Computed Fermi velocity, mean nearest-neighbour distance and formation energy across crystals of space group P4/mmm

For 10 crystals of space group P4/mmm, we calculated Fermi velocity, mean nearest-neighbour distance and formation energy with LDA, using SIESTA. The results are given in the following table.

| crystal | mean Fermi velocity (×10⁵ m/s) | mean nearest-neighbour distance (Å) | formation energy (eV/atom) |
|---|---|---|---|
| TiVC2 | 4.4 | 2.083 | -0.7681 |
| ZrTiN2 | 7.7 | 2.191 | -2.3280 |
| SrAgO2 | 8.0 | 2.216 | -1.8736 |
| CaCuS2 | 6.0 | 2.432 | -1.1854 |
| Al2CoRh | 4.0 | 2.498 | -0.8785 |
| TaNbSi2 | 5.5 | 2.533 | -0.1801 |
| CuPt | 4.2 | 2.595 | -0.1058 |
| NbAlRu2 | 4.6 | 2.628 | -0.5611 |
| NbIr | 6.5 | 2.766 | -0.5539 |
| GaInSb2 | 9.1 | 2.929 | 0.0374 |

The formation energy ranges from -2.3280 eV/atom for ZrTiN2 to 0.0374 eV/atom for GaInSb2. There is a general tendency for the formation energy to be higher in crystals whose mean nearest-neighbour distance is larger. Against this trend, SrAgO2 has a larger mean nearest-neighbour distance than TiVC2 (2.216 Å versus 2.083 Å), and still the formation energy of SrAgO2 is lower: -1.8736 eV/atom against -0.7681 eV/atom.